Calculated lattice parameter a and band gap for 9 crystals with the zinc-blende structure (rev-vdW-DF2, CP2K).

| crystal | a (Å) | band gap (eV) |
|---|---|---|
| PbS | 6.683 | 0.7 |
| InN | 5.059 | 0.0 |
| TiC | 4.716 | 0.4 |
| NbC | 4.844 | 0.0 |
| InSb | 6.640 | 0.0 |
| GaSb | 6.225 | 0.0 |
| MoC | 4.691 | 0.0 |
| InP | 5.953 | 0.3 |
| InAs | 6.189 | 0.0 |

Between the lattice parameter a and the band gap there is no clear connection in this set. Replacing one element by the next one down its group raises the lattice parameter a each time: InN 5.059 Å, InP 5.953 Å, InAs 6.189 Å, InSb 6.640 Å. Range of lattice parameter a: from 4.691 Å for MoC up to 6.683 Å for PbS.